**Substitution energy and gap between filled and empty levels of point defects in crystals that contain indium**

For 8 point defects in crystals that contain indium, I computed the substitution energy and gap between filled and empty levels with ABINIT at the PBE level, and the results are collected in the following table.

| crystal | crystal structure | defect | substitution energy (eV) | gap between filled and empty levels (eV) |
|---|---|---|---|---|
| InAlN2 | P3m1 | Hg-doped, cell of 36 atoms | 5.6 | 0.000 |
| ScAlInN3 | P3m1 | C-doped, cell of 48 atoms | 3.8 | 0.000 |
| Ga3In3As4P2 | C222 | N-doped, cell of 24 atoms | 1.5 | 0.030 |
| Al3Ga2InN6 | Cm | Mg-doped, cell of 24 atoms | 1.2 | 0.000 |
| InP | zinc blende | Sb-doped, cell of 32 atoms | 0.5 | 0.310 |
| Y6ScInN8 | C2/m | Zr-doped, cell of 32 atoms | −0.4 | 0.000 |
| Al2GaInN4 | P3m1 | Y-doped, cell of 32 atoms | −2.8 | 1.451 |
| Ga2InN3 | R3 | Al-doped, cell of 24 atoms | −3.3 | 1.053 |

Crystals with a larger gap between filled and empty levels mostly have a lower substitution energy. Compared with Zr-doped Y6ScInN8, N-doped Ga3In3As4P2 has a larger gap between filled and empty levels, 0.030 eV against 0.000 eV. Its substitution energy, however, is higher: 1.5 eV for N-doped Ga3In3As4P2 and −0.4 eV for Zr-doped Y6ScInN8. The mean gap between filled and empty levels is 0.633 eV for the 4 crystals that contain gallium and 0.077 eV for the others. The defects are neutral, and their energies refer to atoms exchanged with the pure elements.